**Calculated volume per atom and density of crystals of space group I-43d**

The values in this table come from PBE calculations in VASP 6.6.1 and cover the volume per atom and density of 8 crystals of space group I-43d. We take the mean atomic mass from the formula, not from the calculations.

```
crystal,mean atomic mass (u),volume per atom (Å³),density (g/cm³)
C,12.01,6.79,2.9
Ga,69.72,18.95,6.1
B3As4,47.45,15.60,5.0
La3Te4,132.45,32.40,6.8
Si3N4,20.04,9.76,3.4
Ta4H3,103.83,11.49,15.0
Sc4As3,57.80,19.62,4.9
SiC,20.05,10.34,3.2
```

The volume per atom ranges from 6.79 Å³ for C to 32.40 Å³ for La3Te4. Ranking the crystals by volume per atom and by mean atomic mass gives broadly similar orders, with a larger volume per atom usually meaning a higher mean atomic mass. The tendency does not hold between Sc4As3 and Ta4H3: the volume per atom is 19.62 Å³ for Sc4As3 and 11.49 Å³ for Ta4H3, but the mean atomic mass is 57.80 u for Sc4As3 and 103.83 u for Ta4H3, so Sc4As3 has the lower mean atomic mass.